# Density of states near the Fermi level and work function for a set of films that contain phosphorus

For 17 films that contain phosphorus, the density of states near the Fermi level and work function were calculated with r2SCAN using VASP, and the results are collected in the following table.

| crystal | crystal structure | film | DOS within 0.2 eV of the Fermi level (states/eV per atom) | work function (eV) |
|---|---|---|---|---|
| LaIrP(110) | I4_1md | 8.7 Å | 0.50 | 3.4 |
| HfP(11-20) | P6_3/mmc | 9.1 Å | 0.46 | 3.9 |
| CoWP(001) | Pnma | 13.4 Å | 0.59 | 4.3 |
| Nb4As3P(010) | Cm | 5.1 Å | 0.69 | 4.5 |
| ZrNiP2(100) | P4/nmm | 3.6 Å | 0.45 | 4.5 |
| MoP(11-20) | WC type | 9.6 Å | 0.83 | 4.6 |
| TaNbAsP(010) | Imm2 | 10.2 Å | 0.50 | 4.7 |
| In2AsP(11-20) | R-3m | 5.9 Å | 0.70 | 4.7 |
| TaAsP(010) | C2/m | 8.3 Å | 0.34 | 4.7 |
| TaNbP2(010) | Pmm2 | 8.3 Å | 0.54 | 4.7 |
| ZrCuSiP(100) | P4/nmm | 7.1 Å | 0.42 | 4.7 |
| MoAsP(010) | Cmc2_1 | 17.2 Å | 0.26 | 4.8 |
| WP2(010) | C2/m | 6.3 Å | 0.51 | 4.9 |
| WP(001) | Pnma | 6.2 Å | 0.79 | 4.9 |
| CuPSe(001) | Pnma | 8.0 Å | 0.56 | 5.2 |
| GaP(001) | rock salt | 5.1 Å | 0.56 | 5.4 |
| Cu2PS4(101) | I-42m | 13.8 Å | 0.88 | 5.9 |

Among these crystals, the largest work function belongs to Cu2PS4(101) (5.9 eV) and the smallest work function to LaIrP(110) (3.4 eV). Here, work function and density of states near the Fermi level vary without any clear connection between them. The 3 crystals that contain copper have a mean work function of 5.3 eV, the others one of 4.6 eV.